Using UPET, we computed the distance to the site's neighbours and substitution energy of 12 point defects in crystals that contain lead at the PET-OMat-S level. The results are listed in the table.

| crystal | crystal structure | defect | mean distance to neighbours (Å) | substitution energy (eV) |
|---|---|---|---|---|
| PbF2 | Pnma | Bi-doped, cell of 24 atoms | 2.416 | 1.9 |
| Sn3PbSe4 | Pm-3m | Cu-doped, cell of 32 atoms | 2.873 | 1.4 |
| Si5PbC6 | P3m1 | B-doped, cell of 36 atoms | 1.991 | 1.4 |
| PbSe | rock salt | Cr-doped, cell of 54 atoms | 2.734 | 1.2 |
| ZrTi2Pb3O9 | P4mm | Sb-doped, cell of 30 atoms | 2.186 | 1.2 |
| MgPbTeSe | R3m | Ga-doped, cell of 28 atoms | 3.146 | 0.7 |
| Mg3Pb3SeS5 | P3m1 | Ga-doped, cell of 48 atoms | 2.910 | 0.6 |
| SiGe2Pb | R3m | P-doped, cell of 28 atoms | 2.552 | 0.4 |
| Au4PbBi | I-4m2 | Sb-doped, −0.8% biaxial strain in the (001) plane, cell of 24 atoms | 3.379 | 0.3 |
| PbO2 | P4_2/mnm | Ga-doped, cell of 24 atoms | 2.053 | -0.5 |
| CaNi4Si2Pb | P-6m2 | Pt-doped, cell of 32 atoms | 2.592 | -0.5 |
| SiPbC2 | P-4m2 | In-doped, cell of 32 atoms | 2.227 | -0.9 |

The distance to the site's neighbours ranges from 1.991 Å for B-doped Si5PbC6 to 3.379 Å for Sb-doped Au4PbBi. We find no evident connection between the substitution energy and the distance to the site's neighbours for this set of crystals. A mean distance to the site's neighbours of 2.916 Å is found for the 4 crystals that contain selenium, and one of 2.425 Å for all others. The defects were treated as neutral, and their energies are referenced to atoms exchanged with the pure elements.